The following data cover 12 films with (110) faces. For each crystal they give the density of states near the Fermi level and work function, calculated with PBE in CP2K 2026.2. The atomic positions and cell shapes had been optimised with PBEsol in advance.

```
crystal        crystal structure                     film  DOS within 0.2 eV of the Fermi level (states/eV per atom)  work function (eV)
Ba3Sr(110)                 Fm-3m                   13.7 Å                                                        1.4                2.45
Hf2CN(110)                P4/mmm                    9.1 Å                                                        0.2                3.05
TiN(110)               rock salt                   10.4 Å                                                        0.5                3.09
YCu(110)               CsCl type                    4.8 Å                                                        1.2                3.11
Nb2CN(110)                P4/mmm                    6.6 Å                                                        0.5                3.40
HfTiSi4(110)                F222                    6.3 Å                                                        0.5                4.07
WSiGe(110)                  I4mm                    9.2 Å                                                        0.6                4.34
HfRu(110)                      –  11 Å, Hf at the surface                                                        0.6                4.34
CuSn4(110)                  Ccce                    5.6 Å                                                        0.4                4.35
Al4Pt(110)                  I4/m                    4.4 Å                                                        0.6                4.41
Ti2AlRu(110)              P4/mmm                    8.8 Å                                                        0.9                4.51
Al4Co3Ru(110)             P4/mmm                   10.1 Å                                                        0.7                4.98
```

At 4.98 eV, the work function of Al4Co3Ru(110) is the largest in the set. At 2.45 eV, that of Ba3Sr(110) is the smallest. The work function varies without a clear dependence on the density of states near the Fermi level. Averaged over the 3 crystals that contain aluminium, the work function is 4.63 eV. For the rest of the table the mean is 3.58 eV.